We ran SevenNet-l3i5 calculations in SevenNet on 11 chlorine-doped crystals, and the table shows the resulting substitution energy, change in volume per atom and distance to the site's neighbours.

```
crystal	crystal structure	defect	substitution energy (eV)	change in volume (%)	mean distance to neighbours (Å)
Mg2MnSe3	Immm	Cl-doped, cell of 36 atoms	-0.435	0.35	2.840
CoSbS	P2_13	Cl-doped, cell of 48 atoms	0.742	0.38	2.494
Cd2SeS	P3m1	Cl-doped, cell of 36 atoms	-0.472	1.00	2.841
TiC	rock salt	Cl-doped, cell of 54 atoms	-0.519	1.26	2.324
NbN	NiAs type	Cl-doped, cell of 36 atoms	2.481	2.29	2.423
La6In2CO	P4/mmm	Cl-doped, cell of 40 atoms	2.498	2.47	2.864
TiN	NiAs type	Cl-doped, cell of 36 atoms	2.558	2.60	2.328
ZrHfN2	P4/nmm	Cl-doped, cell of 32 atoms	3.243	2.69	2.489
CeO2	fluorite	Cl-doped, cell of 24 atoms	3.222	4.65	2.554
Ca2GeO4	P2_1/c	Cl-doped, cell of 28 atoms	3.057	4.92	2.401
LaHO	P4/nmm	Cl-doped, cell of 24 atoms	2.626	6.18	2.874
```

Looking at the distance to the site's neighbours, the values span from 2.324 Å for Cl-doped TiC to 2.874 Å for Cl-doped LaHO. Knowing the substitution energy of a crystal here does not tell you much about its distance to the site's neighbours, since the two are not related in any obvious way. For the 3 crystals that contain nitrogen, the distance to the site's neighbours averages 2.413 Å, whereas the other crystals come to 2.649 Å on average. We consider only neutral defects, with energies taken for atoms exchanged with the pure elements.